Using SIESTA 5.4.2 with RPBE, maximum zone-centre phonon frequency without LO shift and minimum optical phonon frequency were computed for 9 crystals that contain lithium, and these values make up the table below.

| crystal | max. phonon at Γ, no LO shift (cm⁻¹) | min. optical phonon at Γ (cm⁻¹) |
|---|---|---|
| LiHf2 (I4/mmm) | 387.3 | 125.95 |
| NaLiHg (P-6m2) | 281.6 | −34.87 |
| Ba6NaLiN2 (P-6m2) | 380.2 | 21.23 |
| BaLiAs (P-6m2) | 327.0 | 68.39 |
| Li5CuSO2 (P4/mmm) | 631.5 | 140.43 |
| Li2PbSbN (P4/mmm) | 369.8 | 27.33 |
| LiLa2Rh2 (P4/mbm) | 301.8 | 32.61 |
| LiAu (NiAs type) | 332.8 | 76.85 |
| Li2PdO2 (Immm) | 584.4 | 215.09 |

Maximum zone-centre phonon frequency without LO shift and minimum optical phonon frequency tend to move together here, a higher maximum zone-centre phonon frequency without LO shift mostly coming with a higher minimum optical phonon frequency. Compare Ba6NaLiN2 with BaLiAs. With 380.2 cm⁻¹ against 327.0 cm⁻¹, Ba6NaLiN2 has the higher maximum zone-centre phonon frequency without LO shift, and still its minimum optical phonon frequency is lower: 21.23 cm⁻¹ against 68.39 cm⁻¹. Similar maximum zone-centre phonon frequency without LO shift does not guarantee similar minimum optical phonon frequency, as LiHf2 (387.3 cm⁻¹, 125.95 cm⁻¹) and Ba6NaLiN2 (380.2 cm⁻¹, 21.23 cm⁻¹) show. Look at the sign of each phonon frequency in the table. A negative sign indicates an imaginary frequency, and this means the structure is unstable in the present form. Not all of the crystals here need be makeable, and calculations of this kind cannot settle that. Some exist only on paper.